Calculated density, mean nearest-neighbour distance and formation energy for crystals that contain aluminium

The following table contains calculated values: the density, mean nearest-neighbour distance and formation energy of 10 crystals that contain aluminium, obtained with PBE in Quantum ESPRESSO 7.5. Unlike the other columns, the mean atomic mass is not calculated but taken from the formula.

| crystal | density (g/cm³) | mean nearest-neighbour distance (Å) | formation energy (eV/atom) | mean atomic mass (u) |
|---|---|---|---|---|
| Mn3Al3Ir2 (P-6m2) | 8.5 | 2.51 | −0.368 | 78.78 |
| Al7Ni3WMo (P312) | 6.3 | 2.64 | −0.177 | 53.73 |
| AlIn5N6 (P31m) | 6.3 | 2.06 | −0.134 | 57.09 |
| AlGa6InN8 (P-42m) | 5.8 | 1.96 | −0.490 | 42.01 |
| TaAl4Co (R-3m) | 5.7 | 2.51 | 0.059 | 57.97 |
| AlGa2Sb2N (I-4m2) | 5.1 | 2.39 | 0.150 | 70.66 |
| AlGa3InSb5 (Imm2) | 5.1 | 2.72 | −0.138 | 95.98 |
| LiAlTe2 (R-3m) | 4.9 | 2.87 | −0.601 | 72.28 |
| YAl4N5 (I4/m) | 4.4 | 1.99 | −1.095 | 26.69 |
| Al4Ga4AsP3N4 (R3m) | 3.9 | 2.06 | −0.337 | 38.17 |

The largest mean nearest-neighbour distance is found for LiAlTe2 and the smallest for AlGa6InN8. As the mean nearest-neighbour distance increases, the mean atomic mass mostly increases too. Al7Ni3WMo and AlGa2Sb2N form an exception: with mean nearest-neighbour distance values of 2.64 Å and 2.39 Å, the mean atomic mass of Al7Ni3WMo (53.73 u) is lower than that of AlGa2Sb2N (70.66 u).

Some of these crystals exist only on paper, and calculations of this kind do not show whether all of them can be made.